## Films with (111) faces: surface energy and mean nearest-neighbour distance

This page gathers surface energy and mean nearest-neighbour distance for 10 films with (111) faces. None of these numbers are measured. They come from SevenNet-0 calculations run in SevenNet 0.13.0.

| crystal | crystal structure | film | surface energy (J/m²) | mean nearest-neighbour distance (Å) |
|---|---|---|---|---|
| In8Ag3Au(111) | Pm-3m | 7.6 Å | 0.4 | 2.88 |
| La3In(111) | Cu3Au type | 8.8 Å | 0.5 | 3.53 |
| Mg3Pd(111) | Cu3Au type | 9.6 Å | 0.7 | 2.83 |
| LaPd3(111) | Cu3Au type | 4.9 Å | 0.9 | 2.90 |
| Cu3Au(111) | Cu3Au type | 4.3 Å | 1.0 | 2.59 |
| VZn3(111) | Cu3Au type | 6.5 Å | 1.2 | 2.67 |
| Cu(111) | fcc | 12.6 Å | 1.3 | 2.55 |
| AlPt3(111) | Cu3Au type | 8.9 Å | 1.3 | 2.68 |
| Co3W(111) | Cu3Au type | 8.3 Å | 2.6 | 2.47 |
| W(111) | bcc | 16.4 Å | 4.4 | 2.61 |

The largest mean nearest-neighbour distance in the table belongs to La3In(111) (3.53 Å). The smallest mean nearest-neighbour distance belongs to Co3W(111) (2.47 Å). Crystals with a larger mean nearest-neighbour distance tend to have a lower surface energy, though not in every case. An example that breaks the pattern: AlPt3(111) (mean nearest-neighbour distance 2.68 Å, surface energy 1.3 J/m²) and Cu3Au(111) (mean nearest-neighbour distance 2.59 Å, surface energy 1.0 J/m²). Although the mean nearest-neighbour distance of AlPt3(111) is larger, its surface energy is higher. The mean nearest-neighbour distance of Cu3Au(111) (2.59 Å) is very close to that of W(111) (2.61 Å). Their surface energy, 1.0 J/m² and 4.4 J/m², is clearly different.